**Calculated formation energy and Debye temperature of crystals that contain aluminium**

For 15 crystals that contain aluminium, the formation energy and Debye temperature were calculated with PET-MAD-S 1.6, using UPET. The values are collected below.

| crystal | structure | formation energy (eV/atom) | elastic Debye temperature (K) |
|---|---|---|---|
| AlGaBiSb | Pmm2 | −0.1217 | 223 |
| AlGa4In2AuSb8 | Cm | −0.1614 | 204 |
| Al3GaSb3P | Cm | −0.3091 | 302 |
| La3AlC | Pm-3m | −0.3253 | 303 |
| AlGaSbAs | Cm | −0.3543 | 301 |
| Al2BAsP2 | P3m1 | −0.3980 | 557 |
| AlGa3SbP3 | Pmm2 | −0.4549 | 375 |
| TiAlWC | R3m | −0.4595 | 463 |
| Al2Ga2SbP3 | Amm2 | −0.4617 | 380 |
| ZrHfAl4 | F-43m | −0.5549 | 509 |
| Al2Ga5N7 | R-3m | −0.5641 | 788 |
| AlGaAg2Se4 | I-4 | −0.6428 | 211 |
| Sc2AlGaN4 | R3m | −1.4891 | 824 |
| YSc2Al3N6 | P2/m | −1.5432 | 834 |
| YSc4AlN6 | C2/m | −1.9502 | 815 |

Crystals with a higher Debye temperature mostly have a lower formation energy, though not in every case. This does not hold for Al2BAsP2 against AlGaAg2Se4. With 557 K its Debye temperature is higher than the 211 K of AlGaAg2Se4, but its formation energy is higher: −0.3980 eV/atom compared with −0.6428 eV/atom.

Taking only the 4 crystals that contain nitrogen, the mean Debye temperature comes to 815 K, against 348 K for the remaining ones. Of the crystals in the table, YSc2Al3N6 has the highest Debye temperature, 834 K, and AlGa4In2AuSb8 the lowest, 204 K.